The table lists 8 crystals that contain aluminium. For each, the Fermi velocity, mean nearest-neighbour distance, density and band gap come from revTPSS calculations run in VASP 6.6.1.

```
crystal   structure  mean Fermi velocity (×10⁵ m/s)  mean nearest-neighbour distance (Å)  density (g/cm³)  band gap (eV)
TaAlSiC         R3m                            6.53                                 2.24             7.90            0.0
AlNiCu2        P2/m                            5.47                                 2.48             7.62            0.0
NbAl2Ni       I-4m2                            2.90                                 2.67             5.89            0.0
AlSb           R-3m                           13.91                                 3.14             5.60            0.0
Al3Rh    Cu3Au type                            6.13                                 2.72             5.36            0.0
TiAl3    Cu3Au type                            5.22                                 2.79             3.47            0.0
ScAl3    Cu3Au type                            7.58                                 2.88             3.09            0.0
LiAl3    Cu3Au type                           11.54                                 2.83             2.28            0.0
```

Crystals with a larger mean nearest-neighbour distance mostly have a lower density, though not without exceptions. AlSb and TiAl3 go against this. The mean nearest-neighbour distance of AlSb is larger (3.14 Å against 2.79 Å), but its density is higher (5.60 g/cm³ against 3.47 g/cm³). The density is highest for TaAlSiC (7.90 g/cm³) and lowest for LiAl3 (2.28 g/cm³).